Table of mean nearest-neighbour distance, formation energy and minimum optical phonon frequency for crystals that contain tungsten

This table collects calculated mean nearest-neighbour distance, formation energy and minimum optical phonon frequency for 10 crystals that contain tungsten, obtained with PET-OMat-S+D3(BJ) in UPET 0.3.1.

| crystal | structure | mean nearest-neighbour distance (Å) | formation energy (eV/atom) | min. optical phonon at Γ (cm⁻¹) |
|---|---|---|---|---|
| W2TeSe3 | P2_1/m | 2.567 | -0.42 | 20 |
| W3MoTe2Se6 | Pmm2 | 2.566 | -0.45 | 22 |
| WMoSi4 | P2 | 2.538 | -0.50 | 129 |
| WMoSe4 | P-6m2 | 2.531 | -0.62 | 24 |
| WMoSe2S2 | P3m1 | 2.458 | -0.79 | 16 |
| WMo3Se2S6 | Cm | 2.420 | -0.91 | 26 |
| WS2 | R3m | 2.407 | -0.95 | 293 |
| WS2 | P6_3/mmc | 2.407 | -0.95 | 23 |
| WMo3S8 | P-6m2 | 2.400 | -1.00 | 18 |
| WMo4S10 | Cm | 2.398 | -1.00 | 70 |

Averaged over the 6 crystals that contain sulfur, the formation energy is -0.93 eV/atom. The remaining crystals average -0.50 eV/atom. Most crystals with a larger mean nearest-neighbour distance also show a higher formation energy.